Below are 8 crystals of two elements with their Young's modulus, mean nearest-neighbour distance and Poisson's ratio. The values were calculated with PBE+SOC, using SIESTA.

\begin{tabular}{lrrrr}
\hline
crystal & structure & Young's modulus (GPa) & mean nearest-neighbour distance (Å) & Poisson's ratio \\
\hline
InN & zinc blende & 125.1 & 2.20 & 0.312 \\
HfN & rock salt & 358.7 & 2.27 & 0.262 \\
ZrN & rock salt & 364.0 & 2.30 & 0.248 \\
MgS & zinc blende & 51.2 & 2.48 & 0.339 \\
BaO & rock salt & 99.9 & 2.80 & 0.265 \\
CsF & zinc blende & 9.1 & 2.85 & 0.427 \\
CsF & P6\_3/mmc & 11.7 & 2.91 & 0.398 \\
BaSe & rock salt & 55.8 & 3.34 & 0.253 \\
\hline
\end{tabular}

- On the whole, the Poisson's ratio is lower where the Young's modulus is higher.
- An exception is InN: its Young's modulus is higher than that of BaSe (125.1 GPa against 55.8 GPa), yet its Poisson's ratio is higher (0.312 against 0.253).
- For the 3 crystals that contain nitrogen, the Young's modulus averages 282.6 GPa. The remaining crystals average 45.5 GPa.